A table of maximum atomic spin moment and density of states near the Fermi level for point defects in crystals that contain oxygen

Here we look at 7 point defects in crystals that contain oxygen. For each one, the maximum atomic spin moment and density of states near the Fermi level were calculated with vdW-DF-cx, using SIESTA 5.4.2. Before these calculations, the crystal structures were relaxed with a different method, PBEsol.

```
crystal    crystal structure                             defect  max. spin moment of an atom (μB)  DOS within 0.4 eV of the Fermi level (states/eV per atom)
LaFe2BiO6                 R3                             25% Ti                              3.62                                                      0.347
TiFeO3                   R-3         Ru-doped, cell of 40 atoms                              3.55                                                      0.347
V3CrO8                  Cmmm         Ta-doped, cell of 24 atoms                              2.37                                                      0.357
ZnCoO2                 P-4m2   O interstitial, cell of 33 atoms                              2.26                                                      0.500
NbV3O8                  Pmm2                            6.25% N                              1.10                                                      0.354
In2CuO4               spinel  Li interstitial, cell of 29 atoms                              0.50                                                      0.512
Al2CuO4               spinel       Al vacancy, cell of 27 atoms                              0.00                                                      0.744
```

As a rule, crystals with a higher density of states near the Fermi level have a smaller maximum atomic spin moment, though there are exceptions. Compare Ta-doped V3CrO8 with NbV3O8 with 6.25% N. Although Ta-doped V3CrO8 has the higher density of states near the Fermi level of the two (0.357 states/eV per atom and 0.354 states/eV per atom), its maximum atomic spin moment of 2.37 μB is larger than the 1.10 μB of NbV3O8 with 6.25% N.